Minimum direct gap, elastic constant C11 and shear modulus of crystals that contain tellurium

Below are the minimum direct gap, elastic constant C11 and shear modulus of 10 crystals that contain tellurium. Each value was computed with LDA in Quantum ESPRESSO.

```
crystal        structure  minimum direct gap (eV)  C11 (GPa)  shear modulus (GPa)
Cs2Te       antifluorite                      2.3         19                    4
Na2Te       antifluorite                      2.1         38                   12
LiSbTe2             R-3m                      0.7         77                   24
ZnTe            wurtzite                      1.3         93                   26
SrTe           rock salt                      2.2         97                   24
BeCd2Te2Se          P3m1                      0.5         61                   14
Be2TeSe            I-42d                      2.0        121                   49
Zn2TeSe             P3m1                      0.4        101                   27
CdTe            wurtzite                      0.6         67                   15
BeTe         zinc blende                      3.6        107                   44
```

Sorted by shear modulus, the crystals show no systematic order in minimum direct gap. The minimum direct gap is largest for BeTe (3.6 eV) and smallest for Zn2TeSe (0.4 eV).